This table lists the maximum atomic spin moment and mean nearest-neighbour distance of 7 single layers that contain oxygen. The values were calculated with PBE in the unnamed code.

| crystal | max. spin moment of an atom (μB) | mean nearest-neighbour distance (Å) |
|---|---|---|
| Cr2InFeCl4O4 | 3.667 | 2.152 |
| Cr2InFeBr4O4 | 3.654 | 2.203 |
| Cr2InFeI4O4 | 3.580 | 2.280 |
| Cr3InCl4O4 | 2.447 | 2.142 |
| VCr3Cl4O4 | 2.443 | 2.100 |
| VCrCl2O2 | 2.442 | 2.104 |
| CrClO | 2.419 | 2.106 |

In most cases, a larger mean nearest-neighbour distance goes with a larger maximum atomic spin moment. Comparing Cr2InFeI4O4 and Cr2InFeCl4O4 shows an exception. The mean nearest-neighbour distance is larger for Cr2InFeI4O4 (2.280 Å) than for Cr2InFeCl4O4 (2.152 Å). The maximum atomic spin moment, however, is smaller for Cr2InFeI4O4 (3.580 μB) than for Cr2InFeCl4O4 (3.667 μB).

Of all crystals in the table, Cr2InFeCl4O4 has the largest maximum atomic spin moment, at 3.667 μB. CrClO has the smallest maximum atomic spin moment, at 2.419 μB. The mean maximum atomic spin moment differs between two groups. It is 3.634 μB for the 3 crystals that contain iron. It is 2.438 μB for the others.